Films with (111) faces and their calculated mean nearest-neighbour distance, surface energy and density of states near the Fermi level

The table below lists the mean nearest-neighbour distance, surface energy and density of states near the Fermi level of 7 films with (111) faces, all calculated with PBEsol in SIESTA.

| crystal | crystal structure | film | mean nearest-neighbour distance (Å) | surface energy (J/m²) | DOS within 0.2 eV of the Fermi level (states/eV per atom) |
|---|---|---|---|---|---|
| Au(111) | fcc | 14.2 Å | 2.8916 | 1.2 | 0.3 |
| Sn(111) | fcc | 5.6 Å | 3.2285 | 0.4 | 0.4 |
| In2Au(111) | antifluorite | 15.1 Å | 2.8478 | 0.8 | 0.4 |
| LiCd(111) | Fd-3m | 11.5 Å | 2.7817 | 1.4 | 0.4 |
| PdSe2(111) | Pa-3 | 7.2 Å | 2.5187 | 0.8 | 0.6 |
| In2Pt(111) | antifluorite | 3.7 Å | 2.7454 | 0.9 | 0.7 |
| Nb(111) | bcc | 3.8 Å | 2.5555 | 2.8 | 1.2 |

There is a general tendency in the table for the mean nearest-neighbour distance to be smaller when the density of states near the Fermi level is higher. An exception is found in Sn(111) and Au(111), where the crystal with the higher density of states near the Fermi level, Sn(111) (0.4 states/eV per atom against 0.3 states/eV per atom), has the larger mean nearest-neighbour distance, 3.2285 Å against 2.8916 Å. The density of states near the Fermi level ranges from 0.3 states/eV per atom for Au(111) to 1.2 states/eV per atom for Nb(111).